# Oxygen-doped crystals: distance to the site's neighbours and change in volume per atom

Each row is one of 16 oxygen-doped crystals. The columns hold distance to the site's neighbours and change in volume per atom. The values come from CHGNet 0.3.0 calculations run in the chgnet package.

\begin{tabular}{lrrrr}
\hline
crystal & crystal structure & defect & mean distance to neighbours (Å) & change in volume (\%) \\
\hline
B6PN5 & R3 & O-doped, cell of 48 atoms & 1.7355 & 4.02 \\
Si3N4 & P6\_3/m & O-doped, cell of 28 atoms & 1.8211 & -0.04 \\
MgGeN2 & P3m1 & O-doped, +1.6\% biaxial strain in the (0001) plane, cell of 36 atoms & 1.8529 & -0.14 \\
Si2GeN4 & Pm & O-doped, cell of 28 atoms & 1.8538 & -0.08 \\
AlBN2 & P-4m2 & O-doped, cell of 32 atoms & 1.9180 & 1.24 \\
AlAs & wurtzite & O-doped, cell of 48 atoms & 1.9921 & -2.98 \\
GaN & wurtzite & O-doped, cell of 36 atoms & 2.0564 & 0.72 \\
ScGa5N6 & R3 & O-doped, cell of 24 atoms & 2.0779 & 1.03 \\
Al3Ga2InN6 & Cm & O-doped, cell of 36 atoms & 2.0851 & 0.15 \\
SiC & Pm & O-doped, cell of 24 atoms & 2.1880 & 6.51 \\
In7As4P3 & R3 & O-doped, cell of 28 atoms & 2.2246 & -3.14 \\
Ti4C3N & Pm-3m & O-doped, cell of 32 atoms & 2.2473 & 0.50 \\
ZrN & rock salt & O-doped, cell of 32 atoms & 2.3533 & -0.10 \\
Y3ScAl4In4N12 & P3m1 & O-doped, cell of 24 atoms & 2.4146 & 3.43 \\
YN & rock salt & O-doped, cell of 32 atoms & 2.4958 & -0.04 \\
Cs3BrCl2 & P-3m1 & O-doped, cell of 24 atoms & 3.1776 & -4.81 \\
\hline
\end{tabular}

Knowing the change in volume per atom of a crystal here says little about its distance to the site's neighbours. The mean distance to the site's neighbours is 2.0760 Å for the 12 crystals that contain nitrogen. For the remaining crystals it is 2.3956 Å.